# Calculated density and volume per atom for elemental crystals

We calculated the density and volume per atom of 6 elemental crystals with PET-MAD-S 1.6. The runs were done in UPET. The table below collects the results.

| crystal | structure | density (g/cm³) | volume per atom (Å³) |
|---|---|---|---|
| As | R-3m | 6.2 | 19.96 |
| Ge | I4/mmm | 4.9 | 24.39 |
| Si | diamond | 2.3 | 20.18 |
| Mn | P4_132 | 8.6 | 10.61 |
| Cd | bcc | 8.5 | 21.84 |
| W | Pm-3n | 18.9 | 16.17 |

Crystals with a higher density tend to have a smaller volume per atom. The trend is not strict. Ge and Si run against this trend. Ge has the higher density (4.9 g/cm³ against 2.3 g/cm³). Yet its volume per atom is larger (24.39 Å³ against 20.18 Å³). Although its atoms take up more room, Ge is denser than Si. Its atoms are heavier on average, at 72.63 u against 28.09 u. Density equals mean atomic mass over volume per atom. The higher mass of Ge fully accounts for its higher density. A similar density does not imply a similar volume per atom here. Mn and Cd have densities of 8.6 g/cm³ and 8.5 g/cm³ but volumes per atom of 10.61 Å³ and 21.84 Å³.